For 17 crystals that contain germanium, I calculated the density and mean nearest-neighbour distance with PBEsol as implemented in VASP 6.6.1. The results are collected in the following table. The column with the mean atomic mass is determined by the formula of each crystal rather than by the calculations.

| crystal | structure | density (g/cm³) | mean nearest-neighbour distance (Å) | mean atomic mass (u) |
|---|---|---|---|---|
| TiGeO4 | F-43m | 2.26 | 1.7477 | 30.75 |
| HfSi2Ge3Sn2O16 | Pmm2 | 6.49 | 1.8582 | 39.41 |
| Mg4SiGe3N8 | P1 | 4.12 | 1.8773 | 28.45 |
| Si3Ge2Sn2PbC4 | P1 | 5.99 | 2.0537 | 60.18 |
| ZnGeCS | P3m1 | 5.05 | 2.0810 | 45.52 |
| Li4SiGeS6 | P1 | 2.27 | 2.2193 | 26.74 |
| Si6GeSn4C | Pm | 4.59 | 2.3035 | 60.67 |
| CoIrSi2Ge2 | R-3m | 8.45 | 2.3583 | 75.43 |
| NiPdGe2 | Pmn2_1 | 8.85 | 2.4060 | 77.59 |
| NiSiGe | P6_3/mmc | 6.43 | 2.5114 | 53.14 |
| GeSe2 | rutile | 5.50 | 2.5307 | 76.86 |
| Hf3Fe3Ge2Pb | P-62m | 12.31 | 2.5346 | 117.27 |
| W4Si7Ge | Imm2 | 10.24 | 2.5905 | 83.72 |
| LiHfGe | I4/mmm | 8.48 | 2.6817 | 86.02 |
| La2SiGe | Amm2 | 6.20 | 2.8435 | 94.63 |
| Ge2Pb3Se5 | R-3m | 7.56 | 2.9047 | 116.17 |
| GeBiSbTe4 | I-4m2 | 6.89 | 2.9903 | 130.54 |

Looking at the mean atomic masses and mean nearest-neighbour distances together, a higher mean atomic mass is mostly accompanied by a larger mean nearest-neighbour distance. For HfSi2Ge3Sn2O16 and Li4SiGeS6, the trend is reversed: HfSi2Ge3Sn2O16 has the higher mean atomic mass of the two (39.41 u and 26.74 u), but the mean nearest-neighbour distance of HfSi2Ge3Sn2O16 (1.8582 Å) is smaller than that of Li4SiGeS6 (2.2193 Å). Another exception concerns Si6GeSn4C and NiSiGe. Although the mean atomic mass of Si6GeSn4C is higher (60.67 u compared with 53.14 u), its mean nearest-neighbour distance (2.3035 Å) is smaller than that of NiSiGe (2.5114 Å). The mean nearest-neighbour distance ranges from 1.7477 Å for TiGeO4 to 2.9903 Å for GeBiSbTe4.